Crystals of space group P2/c: band gap, volume per atom and density

Using VASP 6.6.1 with PBEsol, we computed the band gap, volume per atom and density of 9 crystals of space group P2/c. The results are listed in the table.

```
crystal	band gap (eV)	volume per atom (Å³)	density (g/cm³)
YTaS4	0.9	21.1	5.231
Na3BiO4	1.1	13.1	5.401
YTaSe4	0.5	24.2	6.689
FeCo	0.0	10.9	8.772
Na3SbO4	2.3	12.3	4.293
HfWSi4	0.0	14.5	9.059
AgAuTe4	0.0	26.9	8.393
YTaO4	4.0	12.1	7.630
FeNiB2	0.0	7.7	7.298
```

Crystals with a higher density tended to have a smaller band gap. YTaO4 and YTaS4 went against this. With 7.630 g/cm³, YTaO4 had a higher density than YTaS4, which had 5.231 g/cm³. Even so, the band gap of YTaO4, 4.0 eV, was larger than that of YTaS4, 0.9 eV. Splitting the table into the 3 crystals that contain oxygen and the rest gave a mean band gap of 2.5 eV for the first group and 0.2 eV for the second.